# Ionisation energy and electron affinity of films with (100) faces

Here we compare 8 films with (100) faces. For each one the table gives the ionisation energy and electron affinity. The values come from PBE0@PBE calculations in GPAW. All structures are first relaxed with PBEsol. Only then do we compute the values.

\begin{tabular}{lrrrr}
\hline
crystal & crystal structure & film & ionisation energy (eV) & electron affinity (eV) \\
\hline
CsCSN(100) & Pnma & 7.9 Å & 6.55 & 0.75 \\
Cs3I2Br(100) & Cmmm & 6.3 Å & 5.94 & 0.91 \\
GaAl3N4(100) & Pmn2\_1 & 7.8 Å & 6.99 & 2.53 \\
Zn3SeS2(100) & Imm2 & 7.7 Å & 7.10 & 2.91 \\
Al2InAsP2(100) & Imm2 & 8.0 Å & 6.23 & 3.54 \\
Pb4TeSe2S(100) & C2/m & 21.3 Å & 5.66 & 4.07 \\
GaInTeS(100) & Pmn2\_1 & 6.1 Å & 5.91 & 4.42 \\
SnSiO4(100) & Pmn2\_1 & 7.4 Å & 8.24 & 5.25 \\
\hline
\end{tabular}

Pb4TeSe2S(100) shows the lowest ionisation energy, 5.66 eV. SnSiO4(100) shows the highest, 8.24 eV. We find no clear link between the ionisation energy and the electron affinity in these crystals. Cs3I2Br(100) and GaInTeS(100) have nearly the same ionisation energy, 5.94 eV and 5.91 eV. Their electron affinity differs clearly: 0.91 eV against 4.42 eV.